The table lists the net spin moments per atom of 10 crystals that contain iron, calculated with PW91 in SIESTA. Before these calculations, the structures were relaxed with PBE. Only the mean atomic mass is taken directly from the formula.

| crystal | mean atomic mass (u) | net moment per atom (μB) |
|---|---|---|
| FePd (WC type) | 81.13 | 1.638 |
| Fe3Co2Pd (P4/mmm) | 65.30 | 2.057 |
| HfFe6Si6 (P6/mmm) | 52.47 | 0.597 |
| Ta2GaFe3 (P6_3/mmc) | 99.86 | 0.786 |
| LaLu2FeO6 (Amm2) | 64.07 | 0.500 |
| Zr2GaFe3 (P6_3/mmc) | 69.95 | 0.630 |
| LuFe2O4 (C2/m) | 50.09 | 0.000 |
| ZrFe2PbO6 (R3) | 50.61 | 0.000 |
| Mn6FeNi7 (P4/mmm) | 56.88 | 2.172 |
| La2FeSiO6 (P-1) | 45.77 | 0.400 |

- On the whole, the mean atomic mass rises with the net spin moment per atom, though not in every case.
- The tendency does not hold for Mn6FeNi7 and Ta2GaFe3: the net spin moment per atom of Mn6FeNi7 is larger (2.172 μB against 0.786 μB), but its mean atomic mass, 56.88 u, is lower than that of Ta2GaFe3, 99.86 u.
- The mean net spin moment per atom is 0.225 μB for the 4 crystals that contain oxygen and 1.313 μB for all others.